**Table of densities of states near the Fermi level for crystals that contain carbon**

This file holds densities of states near the Fermi level for 9 crystals that contain carbon. The values come from WC calculations run in FLEUR. The crystal structures were relaxed with PBE before these calculations. The mean atomic mass is not a calculated result. It follows from the formula.

| crystal | structure | mean atomic mass (u) | DOS within 0.2 eV of the Fermi level (states/eV per atom) |
|---|---|---|---|
| Cr3Ga2Fe3C2 | P-4m2 | 48.70 | 0.85 |
| Ti2InC | P6_3/mmc | 55.64 | 0.32 |
| Ge3C | P-4m2 | 57.48 | 0.13 |
| Zr2HfC3 | P-3m1 | 66.16 | 0.15 |
| TiTa2C3 | Immm | 74.30 | 0.31 |
| Hf3VCN3 | Amm2 | 80.06 | 0.38 |
| ZrHf3CN3 | R3m | 85.09 | 0.29 |
| Ta3NbC4 | Pmm2 | 85.47 | 0.84 |
| HfTaC2 | R-3m | 95.87 | 0.24 |

Cr3Ga2Fe3C2 has the highest density of states near the Fermi level in the table, 0.85 states/eV per atom. Ge3C has the lowest density of states near the Fermi level, 0.13 states/eV per atom. In this table, the density of states near the Fermi level says little about the mean atomic mass. Compare Cr3Ga2Fe3C2 (density of states near the Fermi level 0.85 states/eV per atom, mean atomic mass 48.70 u) with Ta3NbC4 (density of states near the Fermi level 0.84 states/eV per atom, mean atomic mass 85.47 u). The density of states near the Fermi level is close, the mean atomic mass is clearly different.